**Worked example: minimum direct gap and ionisation energy of films that contain gallium**

Consider the following 9 films that contain gallium. Their minimum direct gap and ionisation energy were calculated using CP2K 2026.2 at the PBE+D3 level, and the results are given in the table. It should be borne in mind that the atomic positions and cell shapes come from a prior relaxation with PBEsol.

| crystal | crystal structure | film | minimum direct gap (eV) | ionisation energy (eV) |
|---|---|---|---|---|
| Ga2O3(0001) | R-3c | 9.0 Å | 3.0 | 6.997 |
| GaP(110) | zinc blende | 21.1 Å | 1.7 | 5.332 |
| Ga3Sb2As(11-20) | P3m1 | 4.2 Å | 1.4 | 4.913 |
| BaLiGaP2(100) | I-4m2 | 4.0 Å | 1.0 | 3.647 |
| Al2GaN3(11-20) | P3m1 | 9.4 Å | 2.3 | 5.635 |
| GaIn4As3P2(11-20) | R3m | 4.2 Å | 1.8 | 5.240 |
| GaInSb2(11-20) | P3m1 | 8.9 Å | 1.2 | 4.676 |
| Ga2In3As2P3(11-20) | R3m | 8.2 Å | 1.3 | 5.174 |
| GaAlSb2(100) | P-4m2 | 10.9 Å | 0.9 | 4.644 |

The minimum direct gap and the ionisation energy broadly rise together: the crystals with a larger minimum direct gap are, for the most part, those with a higher ionisation energy. Compare Ga3Sb2As(11-20) with Ga2In3As2P3(11-20): Ga3Sb2As(11-20) has the larger minimum direct gap, 1.4 eV as against 1.3 eV, and yet its ionisation energy (4.913 eV) is lower than that of Ga2In3As2P3(11-20) (5.174 eV). No crystal in the table exceeds the ionisation energy of Ga2O3(0001), which is 6.997 eV, and none falls below that of BaLiGaP2(100), which is 3.647 eV.